Calculated values of electron–phonon coupling constant, volume per atom and density of states near the Fermi level: crystals that contain platinum

The table lists the electron–phonon coupling constant, volume per atom and density of states near the Fermi level of 15 crystals that contain platinum, calculated with r2SCAN in the unnamed plane-wave code.

| crystal | electron–phonon coupling λ | volume per atom (Å³) | DOS within 0.2 eV of the Fermi level (states/eV per atom) |
|---|---|---|---|
| BaGa3Pt (I4mm) | 0.57 | 21.835 | 0.4 |
| SrPt6B2 (P6/mmm) | 0.19 | 16.755 | 0.3 |
| SrPt2 (cubic Laves) | 0.54 | 19.925 | 0.6 |
| Pt4Mo (I4/m) | 0.36 | 15.189 | 0.9 |
| NiPtMo2 (Pmm2) | 0.40 | 14.136 | 0.8 |
| Ni2Pt2SiGe (P4mm) | 0.12 | 13.109 | 0.1 |
| PtRhSi (half-Heusler) | 0.17 | 14.794 | 0.3 |
| Sc3Al3Ga2Pt (P-62m) | 0.16 | 17.625 | 0.2 |
| Cu3AgPt2 (P3m1) | 0.16 | 13.858 | 0.3 |
| Pt3Ru3W2 (P-6m2) | 0.38 | 14.557 | 0.6 |
| AgPt3 (I4/mmm) | 0.63 | 15.640 | 1.2 |
| Al3NiPt (P3m1) | 0.15 | 14.788 | 0.2 |
| SrGa2Pt3 (P6/mmm) | 0.32 | 18.364 | 0.2 |
| Pd3Pt (P-6m2) | 0.76 | 15.077 | 2.0 |
| CuPt3 (Cmmm) | 0.29 | 14.463 | 0.8 |

- On the whole, the density of states near the Fermi level tends to be higher where the electron–phonon coupling constant is larger.
- The tendency does not hold for BaGa3Pt and Pt4Mo. Although BaGa3Pt has a larger electron–phonon coupling constant (0.57, against 0.36 for Pt4Mo), its density of states near the Fermi level of 0.4 states/eV per atom is lower than the 0.9 states/eV per atom of Pt4Mo.
- The electron–phonon coupling constant ranges from 0.12 for Ni2Pt2SiGe to 0.76 for Pd3Pt.